For 6 crystals of space group Pa-3 that contain tellurium, the density and lattice parameter a were calculated with AM05 using VASP, and the results are given below. The mean atomic mass followed from the formula and was not part of the calculated results.

| crystal | mean atomic mass (u) | density (g/cm³) | a (Å) |
|---|---|---|---|
| SnTe2O6 | 52.21 | 4.972 | 8.56 |
| NbTe2 | 116.04 | 7.392 | 6.79 |
| MoTe2 | 117.05 | 7.932 | 6.65 |
| TaTe2 | 145.38 | 9.303 | 6.78 |
| WTe2 | 146.35 | 10.156 | 6.60 |
| ReTe2 | 147.14 | 10.848 | 6.47 |

Crystals with a higher mean atomic mass mostly had a smaller lattice parameter a. TaTe2 and MoTe2 did not follow this tendency. TaTe2 had the higher mean atomic mass of the two (145.38 u against 117.05 u), but its lattice parameter a of 6.78 Å was larger than the 6.65 Å of MoTe2. SnTe2O6 had the largest lattice parameter a in the table (8.56 Å), and ReTe2 had the smallest lattice parameter a (6.47 Å).